### Densities of states near the Fermi level for crystals that contain titanium

The table lists densities of states near the Fermi level for 7 crystals that contain titanium, calculated with optB88-vdW in SIESTA. The structures used here are PBE+D3(BJ) relaxations. The mean atomic mass is not a calculated result. It follows from the formula.

| crystal | mean atomic mass (u) | DOS within 0.2 eV of the Fermi level (states/eV per atom) |
|---|---|---|
| TiSnSe2S2 (C2/m) | 64.8 | 0.291 |
| TiBr3 (R-3) | 71.9 | 0.735 |
| Ti5AlI2 (I4/mmm) | 65.0 | 1.034 |
| HfTiVTe6 (P3m1) | 115.9 | 0.513 |
| TiSe2 (CdI2 type) | 68.6 | 0.288 |
| Ti2Br3Cl3 (R3) | 55.2 | 0.731 |
| Ti2TaSe2S4 (P-3m1) | 62.5 | 0.344 |

Of all crystals here, Ti5AlI2 has the highest density of states near the Fermi level and TiSe2 the lowest. In this table the density of states near the Fermi level and the mean atomic mass show no clear relation. Among the 3 crystals that contain selenium, the mean density of states near the Fermi level is 0.308 states/eV per atom. Among the others it is 0.753 states/eV per atom.